### The volume per atom, density and band gap of crystals of space group R3m

For 18 crystals of space group R3m, the volume per atom, density and band gap were calculated with GFN1-xTB, using tblite. The table collects the results. Unlike the other columns, the mean atomic mass comes from the chemical formula, not from the calculations.

<table>
<tr><th>crystal</th><th>volume per atom (Å³)</th><th>density (g/cm³)</th><th>band gap (eV)</th><th>mean atomic mass (u)</th></tr>
<tr><td>SiC4</td><td>7.6</td><td>3.320</td><td>0.8</td><td>15.2</td></tr>
<tr><td>GeC4</td><td>8.0</td><td>5.024</td><td>1.4</td><td>24.1</td></tr>
<tr><td>GaB4P2N3</td><td>9.7</td><td>3.724</td><td>0.8</td><td>21.7</td></tr>
<tr><td>AlB3As2N2</td><td>11.0</td><td>4.469</td><td>0.0</td><td>29.7</td></tr>
<tr><td>GaB3As2N2</td><td>11.3</td><td>5.156</td><td>0.0</td><td>35.0</td></tr>
<tr><td>B5As4N</td><td>11.8</td><td>5.187</td><td>0.0</td><td>36.8</td></tr>
<tr><td>Si6PbC7</td><td>12.0</td><td>4.534</td><td>1.4</td><td>32.8</td></tr>
<tr><td>Si3GePbC5</td><td>12.5</td><td>5.631</td><td>1.6</td><td>42.4</td></tr>
<tr><td>B2AsP</td><td>12.5</td><td>4.232</td><td>1.7</td><td>31.9</td></tr>
<tr><td>Si6Ge2SnC5</td><td>14.8</td><td>3.935</td><td>0.0</td><td>35.2</td></tr>
<tr><td>Ge3C2</td><td>15.4</td><td>5.224</td><td>0.0</td><td>48.4</td></tr>
<tr><td>WS2</td><td>16.9</td><td>8.101</td><td>1.8</td><td>82.7</td></tr>
<tr><td>W4SeS7</td><td>17.1</td><td>8.405</td><td>1.7</td><td>86.6</td></tr>
<tr><td>Si9Ge5</td><td>22.8</td><td>3.211</td><td>0.3</td><td>44.0</td></tr>
<tr><td>SiGe</td><td>23.1</td><td>3.613</td><td>0.3</td><td>50.4</td></tr>
<tr><td>Si6GeSn</td><td>23.2</td><td>3.216</td><td>0.0</td><td>45.0</td></tr>
<tr><td>Si4Ge5Sn</td><td>24.0</td><td>4.111</td><td>0.0</td><td>59.4</td></tr>
<tr><td>CuAgBr2</td><td>27.7</td><td>4.960</td><td>2.1</td><td>82.8</td></tr>
</table>

There is a tendency for the volume per atom to be larger in crystals whose mean atomic mass is higher. Compare WS2 with Si6GeSn: a higher mean atomic mass for WS2 (82.7 u against 45.0 u) comes with a smaller volume per atom (16.9 Å³ against 23.2 Å³).